**Results for germanium-doped crystals: distance to the site's neighbours and maximum gap near the Fermi level**

This table holds calculated distance to the site's neighbours and maximum gap near the Fermi level for 11 germanium-doped crystals, obtained with LDA in CP2K.

| crystal | crystal structure | defect | mean distance to neighbours (Å) | max. gap near the Fermi level (eV) |
|---|---|---|---|---|
| Al4Sb2AsP | R3m | Ge-doped, cell of 32 atoms | 2.44 | 0.7 |
| Al2AsP | P3m1 | Ge-doped, cell of 32 atoms | 2.43 | 1.4 |
| GaSe | R3m | Ge-doped, cell of 28 atoms | 2.51 | 0.4 |
| Al5AsP4 | R3m | Ge-doped, cell of 30 atoms | 2.41 | 0.9 |
| Ga7As2P5 | R3m | Ge-doped, cell of 42 atoms | 2.38 | 0.8 |
| Al2BAsP2 | I-4m2 | Ge-doped, cell of 30 atoms | 2.47 | 0.6 |
| Sc2AlGaN4 | I-4 | Ge-doped, cell of 32 atoms | 1.86 | 2.7 |
| GaS | P6_3/mmc | Ge-doped, −2.25% biaxial strain in the (0001) plane, cell of 32 atoms | 2.39 | 0.7 |
| ZnSnP2 | I-42d | Ge-doped, cell of 40 atoms | 2.34 | 1.0 |
| InAlSb2 | R3m | Ge-doped, −1% biaxial strain in the (0001) plane, cell of 28 atoms | 2.68 | 0.3 |
| ScAlGa2N4 | P-42m | Ge-doped, cell of 32 atoms | 1.87 | 2.6 |

Ge-doped Sc2AlGaN4 had the largest maximum gap near the Fermi level, 2.7 eV, and Ge-doped InAlSb2 the smallest, 0.3 eV. On the whole, the distance to the site's neighbours fell as the maximum gap near the Fermi level rose, though not in every case. This did not hold for Ge-doped Al2AsP and Ge-doped Ga7As2P5. Ge-doped Al2AsP had a larger maximum gap near the Fermi level (1.4 eV, against 0.8 eV for Ge-doped Ga7As2P5), and yet its distance to the site's neighbours was larger: 2.43 Å against 2.38 Å.